Computed change in volume per atom, maximum gap near the Fermi level, substitution energy and distance to the site's neighbours of point defects in crystals that contain indium

For 12 point defects in crystals that contain indium I computed change in volume per atom, maximum gap near the Fermi level, substitution energy and distance to the site's neighbours at the r2SCAN level in VASP. The table gives the values.

\begin{tabular}{lrrrrrr}
\hline
crystal & crystal structure & defect & change in volume (\%) & max. gap near the Fermi level (eV) & substitution energy (eV) & mean distance to neighbours (Å) \\
\hline
TaInO4 & P2/c & Ir-doped, cell of 24 atoms & -0.4 & 1.7 & 9.211 & 1.99 \\
Al5InN6 & P31m & Zn-doped, cell of 36 atoms & 0.9 & 3.0 & 4.675 & 2.05 \\
InAlN2 & P3m1 & C-doped, cell of 36 atoms & 0.6 & 1.5 & 4.011 & 2.05 \\
In2AsP & P3m1 & Fe-doped, cell of 36 atoms & -1.4 & 0.2 & 1.473 & 2.41 \\
InP & zinc blende & Re-doped, cell of 32 atoms & -1.7 & 0.7 & 2.297 & 2.31 \\
InSb & zinc blende & Mg-doped, cell of 32 atoms & -0.7 & 0.2 & -0.002 & 2.80 \\
ScInN2 & P2/m & S-doped, cell of 24 atoms & 5.1 & 1.8 & 1.907 & 2.50 \\
Al2GaIn2P5 & R3m & Sb-doped, cell of 30 atoms & 2.3 & 1.6 & 0.770 & 2.61 \\
InAlSb2 & P-4m2 & Ge-doped, cell of 32 atoms & -1.4 & 0.9 & 0.907 & 2.56 \\
InF3 & R-3c & Pb-doped, cell of 32 atoms & 1.4 & 2.5 & 2.896 & 2.23 \\
AlInB2P4 & Amm2 & Si-doped, cell of 32 atoms & -0.8 & 0.4 & 1.583 & 2.27 \\
YSc2InN4 & Pmmm & Ga-doped, cell of 32 atoms & -1.6 & 1.1 & -0.213 & 2.23 \\
\hline
\end{tabular}

The substitution energy and the distance to the site's neighbours tend to move in opposite directions: a higher substitution energy usually comes with a smaller distance to the site's neighbours. An exception is S-doped ScInN2: its substitution energy (1.907 eV) is higher than that of Ga-doped YSc2InN4 (-0.213 eV), yet its distance to the site's neighbours (2.50 Å) is larger than that of Ga-doped YSc2InN4 (2.23 Å). Of all the crystals, Ir-doped TaInO4 has the highest substitution energy, at 9.211 eV, and Ga-doped YSc2InN4 has the lowest, at -0.213 eV.